This table reports calculated density of states near the Fermi level and work function for 12 films that contain zirconium. The calculations were made with PBE in VASP 6.6.1.

```
crystal,crystal structure,film,DOS within 0.2 eV of the Fermi level (states/eV per atom),work function (eV)
ZrHfCo4Si4(010),C2/m,5.6 Å,1.02,4.511
ZrCoP2(100),P4/nmm,7.2 Å,0.75,4.510
Zr9AlTl2(111),–,"8 Å, Tl at the surface",1.70,4.078
Zr2WN3(10-10),–,"8 Å, W at the surface",0.64,4.054
ZrHf5N6(10-10),P-62m,9.5 Å,0.56,3.989
ZrRe2(10-10),P6_3/mmc,4.6 Å,1.72,3.919
ZrTiSi2Ge2(110),F222,11.0 Å,0.50,3.899
ZrNi(001),Cmcm,8.0 Å,0.97,3.881
ZrHf3N4(11-20),R-3m,8.0 Å,0.51,3.561
Zr4TiC5(100),C2/m,9.5 Å,0.49,3.457
ZrHfNbN3(11-20),P3m1,9.6 Å,0.43,3.215
ZrHfTi2N4(11-20),R-3m,6.3 Å,0.56,3.101
```

ZrHfCo4Si4(010) has the largest work function in the table, at 4.511 eV, while ZrHfTi2N4(11-20) has the smallest, at 3.101 eV. Where one crystal has a larger work function than another, its density of states near the Fermi level is in most cases higher too. ZrCoP2(100) does not fit this tendency: its work function is larger than that of ZrRe2(10-10) (4.510 eV against 3.919 eV), yet its density of states near the Fermi level is lower (0.75 states/eV per atom against 1.72 states/eV per atom).